Given: the net spin moment per atom and degree of spin polarisation near the Fermi level of 9 crystals that contain carbon, as calculated with rSCAN in VASP 6.6.1. Structures: relaxed with PBEsol before the calculations reported here. The mean atomic mass follows directly from the formula and is not a calculated value.

| crystal | net moment per atom (μB) | mean atomic mass (u) | degree of spin polarisation (%) |
|---|---|---|---|
| Ca3TiAs2C (P-6m2) | 0.2 | 47.1 | 7.1 |
| Mn6AlSnC2 (P4/mmm) | 1.6 | 49.9 | 22.6 |
| Mn6SiSnC2 (P4/mmm) | 1.4 | 50.0 | 28.0 |
| TiSiSnC (Pmm2) | 0.4 | 51.7 | 34.4 |
| VSiSnC (P3m1) | 0.8 | 52.4 | 41.7 |
| Mn6GaSnC2 (P4/mmm) | 1.6 | 54.2 | 35.3 |
| Mn6InSnC2 (P4/mmm) | 1.7 | 58.7 | 40.3 |
| HfCrCN (R3m) | 0.7 | 64.1 | 57.7 |
| TaCrC2 (R-3m) | 0.5 | 64.2 | 29.8 |

At 57.7 %, the degree of spin polarisation near the Fermi level of HfCrCN is the highest. At 7.1 %, that of Ca3TiAs2C is the lowest. Crystals with a higher mean atomic mass mostly have a higher degree of spin polarisation near the Fermi level. An exception: TaCrC2 has a higher mean atomic mass than VSiSnC (64.2 u against 52.4 u), and still its degree of spin polarisation near the Fermi level of 29.8 % is lower than that of VSiSnC, 41.7 %. HfCrCN and TaCrC2 nearly match in mean atomic mass (64.1 u, 64.2 u). In degree of spin polarisation near the Fermi level they clearly do not (57.7 %, 29.8 %).